Maximum atomic spin moment, defect formation energy and maximum gap near the Fermi level of hydrogen interstitials

The table lists the maximum atomic spin moment, defect formation energy and maximum gap near the Fermi level of 13 hydrogen interstitials. All values were calculated with PBEsol in VASP.

\begin{tabular}{lrrrrr}
\hline
crystal & crystal structure & defect & max. spin moment of an atom (μB) & defect formation energy (eV) & max. gap near the Fermi level (eV) \\
\hline
LiC & Immm & H interstitial, −1.2\% biaxial strain in the (001) plane, cell of 33 atoms & 0.20 & 1.13 & 2.17 \\
MgNiO2 & R-3m & H interstitial, cell of 29 atoms & 1.52 & 1.38 & 0.36 \\
ScAl2GaN4 & Pm & H interstitial, +3\% biaxial strain in the (010) plane, cell of 33 atoms & 0.34 & 1.58 & 2.29 \\
NiP2O6 & P-31m & H interstitial, cell of 28 atoms & 1.46 & 0.70 & 1.60 \\
ZrHfTi2O8 & Pm & H interstitial, cell of 25 atoms & 0.30 & 0.72 & 2.96 \\
ScF3 & ReO3 type & H interstitial, cell of 33 atoms & 0.37 & 2.32 & 4.02 \\
Y2TaNbO8 & C2 & H interstitial, cell of 25 atoms & 0.59 & 1.52 & 3.21 \\
ZnS & P4\_2/mnm & H interstitial, cell of 33 atoms & 0.22 & 2.04 & 1.29 \\
Li2S & antifluorite & H interstitial, cell of 49 atoms & 0.26 & 1.94 & 1.54 \\
Y2TeO6 & R-3 & H interstitial, cell of 37 atoms & 0.22 & 0.53 & 1.89 \\
Cs2NaAlCl6 & Fm-3m & H interstitial, cell of 31 atoms & 0.21 & 2.35 & 1.84 \\
W3MoO12 & P4 & H interstitial, cell of 33 atoms & 0.35 & 2.30 & 0.82 \\
MgZnSe2 & P3m1 & H interstitial, cell of 37 atoms & 0.23 & 1.87 & 0.77 \\
\hline
\end{tabular}

The defect formation energy ranges from 0.53 eV for the H interstitial in Y2TeO6 to 2.35 eV for the H interstitial in Cs2NaAlCl6. Within this table, the defect formation energy and the maximum atomic spin moment show no evident correlation. Averaged over the 6 crystals that contain oxygen, the defect formation energy is 1.19 eV. For the rest of the table the mean is 1.89 eV. The defects are neutral. Their energies refer to atoms exchanged with the pure elements.